### Shear modulus, elastic constant C13 and band gap of crystals of space group R3m that contain selenium

For 9 crystals of space group R3m that contain selenium I calculated the shear modulus, elastic constant C13 and band gap with PBEsol, using VASP. The results are in the table below.

| crystal | shear modulus (GPa) | C13 (GPa) | band gap (eV) |
|---|---|---|---|
| GePbSeS | 23.65 | 35 | 0.2 |
| CdHgTeSe | 14.09 | 32 | 0.0 |
| MgPbTeSe | 26.29 | 39 | 0.4 |
| NaPTeSe | 24.36 | 23 | 0.6 |
| NaSbTeSe | 19.53 | 22 | 0.8 |
| ZnBe3Se2S2 | 47.98 | 42 | 1.6 |
| NaAsTeSe | 22.41 | 23 | 0.8 |
| NaBiTeSe | 18.78 | 21 | 1.1 |
| NaAsSe2 | 23.00 | 24 | 0.5 |

Where the shear modulus is higher, the elastic constant C13 is usually higher too. NaPTeSe does not fit the trend. Compared with CdHgTeSe, its shear modulus is higher (24.36 GPa against 14.09 GPa), while its elastic constant C13 is lower (23 GPa against 32 GPa).

Of all entries, ZnBe3Se2S2 has the highest elastic constant C13, at 42 GPa, and NaBiTeSe has the lowest, at 21 GPa. Of the entries, 5 contain sodium. Their mean elastic constant C13 is 23 GPa, while the other crystals come to 37 GPa.

Keep in mind that some of these crystals exist only on paper. Whether all of them can be made is not something these calculations show.